This table holds 10 crystals of space group I4_1md. Each row gives the mean nearest-neighbour distance, minimum direct gap and minimum optical phonon frequency, calculated with r2SCAN in the unnamed code.

```
crystal	mean nearest-neighbour distance (Å)	minimum direct gap (eV)	min. optical phonon at Γ (cm⁻¹)
In2Se3	2.56	1.809	34.5
In2S3	2.44	2.290	38.2
Ga2Se3	2.38	2.289	49.1
Ga2TeS2	2.35	2.602	52.9
Al2Se3	2.37	3.109	53.9
HfTiO4	1.97	2.928	57.0
HfGeO4	1.91	2.709	69.0
HfSnO4	2.07	3.017	74.8
TiSnO4	1.97	2.196	79.1
GeSnO4	1.91	1.921	130.8
```

GeSnO4 has the highest minimum optical phonon frequency in the table, at 130.8 cm⁻¹. In2Se3 has the lowest, at 34.5 cm⁻¹. As a rule, a higher minimum optical phonon frequency comes with a smaller mean nearest-neighbour distance. The rule is a tendency, not a law. HfGeO4 has a minimum optical phonon frequency of 69.0 cm⁻¹ and a mean nearest-neighbour distance of 1.91 Å. TiSnO4 has a higher minimum optical phonon frequency, 79.1 cm⁻¹. Its mean nearest-neighbour distance, 1.97 Å, is nonetheless larger. This pair goes against the trend.